# Crystals that contain magnesium: elastic constant C12, effective hole mass and effective electron mass

Below are 7 crystals that contain magnesium. For each one the table gives the elastic constant C12, effective hole mass and effective electron mass, as calculated with PBE+D3 in SIESTA 5.4.2.

```
crystal,structure,C12 (GPa),hole mass (mₑ),electron mass (mₑ)
MgHgS2,P-4m2,43.4,0.39,0.16
Mg2CdHg2S5,I-4m2,41.5,0.38,0.15
MgTe,zinc blende,30.8,0.42,0.17
MgZnSe2,R3m,43.5,0.34,0.13
Mg4TeSe3,P-43m,39.9,0.50,0.22
CaMgGe,half-Heusler,13.8,1.01,0.38
MgHgS2,R3m,50.9,0.30,0.12
```

Of all entries, MgHgS2 (R3m) has the highest elastic constant C12 at 50.9 GPa, and CaMgGe has the lowest elastic constant C12 at 13.8 GPa. Crystals with a higher elastic constant C12 tend to have a smaller effective hole mass, though there are exceptions. Exceptions exist. Take MgHgS2 (P-4m2): its elastic constant C12, 43.4 GPa, is higher than that of Mg2CdHg2S5, 41.5 GPa. Yet its effective hole mass, 0.39 mₑ, is larger than that of Mg2CdHg2S5, 0.38 mₑ.